### Computed values for crystals of four elements: band gaps

For 8 crystals of four elements we have calculated the band gaps with HSE06@PBE, using GPAW, and the results are collected in the following table. All crystal structures were first relaxed with a different method, namely rVV10, and then used in these calculations. The mean atomic mass needs no calculation of this kind, since the formula determines it. These calculations do not tell us whether every crystal listed can be made. Some of them have so far existed only on paper.

| crystal | structure | mean atomic mass (u) | band gap (eV) |
|---|---|---|---|
| Ca2NbBiO6 | Pmm2 | 48 | 2.6 |
| HfZnGe2O5 | P3m1 | 52 | 2.0 |
| Sr2NbBiO6 | Pmm2 | 57 | 2.8 |
| NbPb2BiO6 | Pmm2 | 81 | 2.3 |
| Pt2SeSO2 | Pm | 89 | 0.9 |
| GeSnI2Br2 | P2/m | 101 | 2.3 |
| WMo3Te6Se2 | P3m1 | 116 | 0.7 |
| Sn2Pb6Te3Se5 | Pm | 141 | 0.6 |

As a broad tendency, the crystals with the higher mean atomic mass are those with the smaller band gap, but the tendency admits exceptions. Exceptions exist, and NbPb2BiO6 and HfZnGe2O5 provide one. Although NbPb2BiO6 has the higher mean atomic mass of the two, 81 u against 52 u, its band gap of 2.3 eV is larger than that of HfZnGe2O5, 2.0 eV.

The band gap spans a range from 0.6 eV for Sn2Pb6Te3Se5 up to 2.8 eV for Sr2NbBiO6. Among the 3 crystals that contain selenium, the mean band gap is 0.7 eV. The remaining crystals have a mean of 2.4 eV.